### Carbon interstitials: maximum shift of a host atom and defect formation energy

For 15 carbon interstitials, the maximum shift of a host atom and defect formation energy given here were computed at the MACE-MPA-0 level using MACE.

| crystal | crystal structure | defect | max. shift of a host atom (Å) | defect formation energy (eV) |
|---|---|---|---|---|
| MgCO3 | R-3c | C interstitial, cell of 31 atoms | 0.74 | 5.34 |
| TiAl6W | P4/mmm | C interstitial, cell of 33 atoms | 0.18 | 1.16 |
| Si | I4_1/amd | C interstitial, cell of 33 atoms | 0.39 | 1.62 |
| TiNbB4 | P6/mmm | C interstitial, cell of 25 atoms | 0.18 | 4.87 |
| Cr4AlCuS8 | F-43m | C interstitial, cell of 29 atoms | 0.94 | 3.34 |
| Al3Cu2 | P-3m1 | C interstitial, cell of 31 atoms | 0.32 | 1.99 |
| SnC | P6_3mc | C interstitial, cell of 37 atoms | 0.62 | 0.83 |
| TiNb2Al9 | C2/m | C interstitial, cell of 37 atoms | 0.10 | 0.56 |
| V | bcc | C interstitial, cell of 33 atoms | 0.40 | −0.44 |
| LaAlGe | P-6m2 | C interstitial, cell of 25 atoms | 0.20 | 0.54 |
| Al | fcc | C interstitial, cell of 28 atoms | 0.07 | 1.05 |
| Cd | hcp | C interstitial, cell of 37 atoms | 0.22 | 3.40 |
| VAlC2 | P6_3mc | C interstitial, cell of 33 atoms | 0.96 | 0.87 |
| Hf2InC | P6_3/mmc | C interstitial, cell of 33 atoms | 0.18 | 1.75 |
| LaC2 | I4/mmm | C interstitial, cell of 25 atoms | 0.51 | 1.15 |

Of all entries, the C interstitial in VAlC2 shows the largest maximum shift of a host atom (0.96 Å). At the other end stands the C interstitial in Al, with 0.07 Å. Comparing the defect formation energy with the maximum shift of a host atom across the table reveals no consistent pattern. With defect formation energies of 3.34 eV and 3.40 eV, the C interstitial in Cr4AlCuS8 and the C interstitial in Cd are nearly alike in this respect, but their maximum shifts of a host atom, 0.94 Å and 0.22 Å, are clearly apart. Averaged over the 3 crystals that contain titanium, the maximum shift of a host atom is 0.15 Å. The remaining crystals average 0.46 Å. All defects considered here are neutral. Their energies are given for atoms exchanged with the pure elements.